### Table of minimum direct gap, mean nearest-neighbour distance and density for crystals that contain nitrogen

For 11 crystals that contain nitrogen, the minimum direct gap, mean nearest-neighbour distance and density were calculated with LDA, using Quantum ESPRESSO, and are collected in the table below. Unlike the other columns, the mean atomic mass comes from the formula alone and was not calculated.

| crystal | structure | minimum direct gap (eV) | mean nearest-neighbour distance (Å) | mean atomic mass (u) | density (g/cm³) |
|---|---|---|---|---|---|
| Y3InN4 | Cmmm | 0.732 | 2.362 | 55 | 6.686 |
| ZrGe5N8 | R-3m | 0.983 | 1.931 | 40 | 6.446 |
| Sc2AlInN4 | P2/m | 1.442 | 2.158 | 36 | 5.647 |
| Y2ScAlN4 | Cmmm | 0.249 | 2.204 | 38 | 5.231 |
| Si3Ge3N8 | C2 | 3.285 | 1.752 | 30 | 4.806 |
| MgGeN2 | P3m1 | 0.385 | 1.861 | 31 | 4.454 |
| Al4InBN6 | P3m1 | 1.409 | 1.816 | 26 | 4.276 |
| BN | rock salt | 5.826 | 1.731 | 12 | 3.970 |
| B2AsN | P-6m2 | 0.470 | 1.747 | 28 | 3.583 |
| AlB2N3 | P6_3mc | 4.952 | 1.588 | 15 | 3.461 |
| Mg3NF3 | Pm-3m | 3.852 | 2.079 | 21 | 3.326 |

With 5.826 eV, the minimum direct gap of BN is the largest in the table. The minimum direct gap of Y2ScAlN4, 0.249 eV, is the smallest. As a tendency, a higher mean atomic mass goes with a smaller minimum direct gap. A few crystals may depart from it. The trend does not hold for ZrGe5N8 and MgGeN2. Although ZrGe5N8 has the higher mean atomic mass, 40 u compared with 31 u, its minimum direct gap of 0.983 eV is larger than that of MgGeN2, 0.385 eV. The comparison of Sc2AlInN4 with B2AsN shows the same kind of departure. Although Sc2AlInN4 has a higher mean atomic mass than B2AsN (36 u versus 28 u), its minimum direct gap is larger, 1.442 eV as opposed to 0.470 eV.